Notes on crystals of space group C222_1: lattice parameters a

The following 6 crystals of space group C222_1 were calculated with rev-vdW-DF2. The program was CP2K. The table shows their lattice parameters a. One column differs in kind. The mean atomic mass follows from the formula and is not a calculated result.

\begin{tabular}{lrr}
\hline
crystal & a (Å) & mean atomic mass (u) \\
\hline
In3As2P & 6.12 & 87.5 \\
AlGa2Sb2As & 6.07 & 80.8 \\
SiSe2 & 5.53 & 62.0 \\
AlGa2AsP2 & 5.58 & 50.5 \\
AlGa2AsN2 & 4.95 & 44.9 \\
SiS2 & 5.29 & 30.7 \\
\hline
\end{tabular}

Crystals with a larger lattice parameter a tend to have a higher mean atomic mass as well. The rule is not strict. Compare AlGa2AsP2 and SiSe2. The lattice parameter a of AlGa2AsP2 is larger, at 5.58 Å against 5.53 Å. Yet its mean atomic mass is lower: 50.5 u against 62.0 u. At the top of the range lies In3As2P, with a lattice parameter a of 6.12 Å. At the bottom lies AlGa2AsN2, with 4.95 Å. Whether all of these crystals can be made is not shown by such calculations. Some of them are purely theoretical.